The table covers 8 crystals of space group P-3m1. Their density and volume per atom were obtained from calculations with PET-MAD-S 1.6 in UPET. The column for mean atomic mass is derived from the formula alone.

| crystal | density (g/cm³) | mean atomic mass (u) | volume per atom (Å³) |
|---|---|---|---|
| W2Mo | 16.18 | 154.54 | 15.864 |
| K2PtC2 | 4.21 | 59.46 | 23.464 |
| Li2TiN2 | 3.40 | 17.95 | 8.765 |
| Sn2PbTe3 | 6.84 | 137.90 | 33.467 |
| GaAl3As4 | 5.05 | 56.29 | 18.513 |
| Ta3AlB2 | 11.72 | 98.58 | 13.971 |
| Al2PtIr | 13.09 | 110.32 | 13.992 |
| Hf3Zn2Au | 13.08 | 143.87 | 18.259 |

Sn2PbTe3 has the largest volume per atom in the table (33.467 Å³), and Li2TiN2 has the smallest volume per atom (8.765 Å³). The volume per atom does not follow the mean atomic mass in any clear way.